The band gap, effective electron mass and density below are computed values. We got them with r2SCAN+D3(BJ) in the unnamed plane-wave code, for 7 crystals that contain zinc.

```
crystal      structure  band gap (eV)  electron mass (mₑ)  density (g/cm³)
ZrZnO3            C2/m          3.832                 0.5            5.148
ZnAl3GaCdO8        R3m          3.593                 0.3            5.354
ZnGe2H6         P2_1/c          2.849                 0.4            3.020
ZnSi2H6         P2_1/c          2.788                 0.5            1.861
ZrTiZn2O6         C2/m          2.660                 1.3            4.935
Zn3GaInO6          R3m          1.582                 0.2            6.180
ZnCd3Te2Se2       Cmm2          1.032                 0.1            5.699
```

The density runs from 1.861 g/cm³ for ZnSi2H6 up to 6.180 g/cm³ for Zn3GaInO6. The effective electron mass and the density mostly pull in opposite directions. The crystals with the larger effective electron mass tend to have the lower density. The trend isn't perfect. Compare ZrZnO3 with ZnGe2H6. Effective electron mass: 0.5 mₑ and 0.4 mₑ. Density: 5.148 g/cm³ and 3.020 g/cm³. So ZrZnO3 has the larger effective electron mass, but its density is higher. Mean density: 5.404 g/cm³ for the 4 crystals that contain oxygen, 3.527 g/cm³ for the others.